Volume per atom, Debye temperature, longitudinal speed of sound and Poisson's ratio across crystals of space group Cmmm that contain silicon

Below are 10 crystals of space group Cmmm that contain silicon. For each one, the table gives volume per atom, Debye temperature, longitudinal speed of sound and Poisson's ratio. The values come from PET-OMat-S calculations in UPET.

```
crystal,volume per atom (Å³),elastic Debye temperature (K),longitudinal speed of sound (km/s),Poisson's ratio
YOs2ReSi2,16.547,313.0,5.1,0.3573
ZrHfTi4V2Si8,15.073,399.3,6.0,0.3392
Co2NiRuSi8,13.616,412.0,6.5,0.3744
HfTaCo4Si4,13.056,455.8,6.0,0.2920
Co3RuSi8,13.573,467.3,6.9,0.3471
HfVCo4Si4,12.949,478.8,6.3,0.2994
HfNbCo4Si4,13.117,497.0,6.4,0.2825
NbWSi2Ge2,15.082,503.1,6.2,0.2029
TiW2MoSi8,13.731,608.3,7.2,0.1967
VW2MoSi8,13.480,619.5,7.3,0.1954
```

The Poisson's ratio ranges from 0.1954 for VW2MoSi8 to 0.3744 for Co2NiRuSi8. As a rule, a higher Poisson's ratio comes with a lower Debye temperature. The rule is not strict. Co2NiRuSi8 and YOs2ReSi2 are one exception. The Poisson's ratio of Co2NiRuSi8 is higher (0.3744 against 0.3573). But its Debye temperature is higher (412.0 K against 313.0 K). The mean Poisson's ratio is 0.1983 for the 3 crystals that contain tungsten, and 0.3274 for the others.